We begin with a table of 10 crystals that contain nickel. It shows the minimum optical phonon frequency, Poisson's ratio and elastic constant C11 of each crystal, calculated in the unnamed code with HSE06.

```
crystal,min. optical phonon at Γ (cm⁻¹),Poisson's ratio,C11 (GPa)
Al2NiAg (Heusler),112,0.3540,162.6
Al2NiPt (Heusler),116,0.3761,210.0
InNiAuSn (P3m1),99,0.3553,129.2
GaNi4Ge3 (Im-3m),62,0.4395,180.2
NbAl5Ni2 (I4/mmm),150,0.2280,278.1
GaNi5P (P4/mmm),137,0.2886,310.9
Zr3Al3NiCu2 (P-62m),144,0.2581,221.3
In2Ni6C (Fm-3m),93,0.3844,209.6
NiPd2Sn (P4/mmm),108,0.3252,236.2
InNi2Au (P4/mmm),100,0.3198,231.3
```

The table suggests an inverse connection between Poisson's ratio and minimum optical phonon frequency. Crystals with a higher Poisson's ratio usually show a lower minimum optical phonon frequency. Not every crystal fits this picture. For Al2NiPt the Poisson's ratio is 0.3761, which is higher than the 0.3198 of InNi2Au, but for InNi2Au the minimum optical phonon frequency is 100 cm⁻¹, and that of Al2NiPt, 116 cm⁻¹, is higher. Among these crystals, the Poisson's ratio is highest for GaNi4Ge3 and lowest for NbAl5Ni2, with values of 0.4395 and 0.2280 respectively.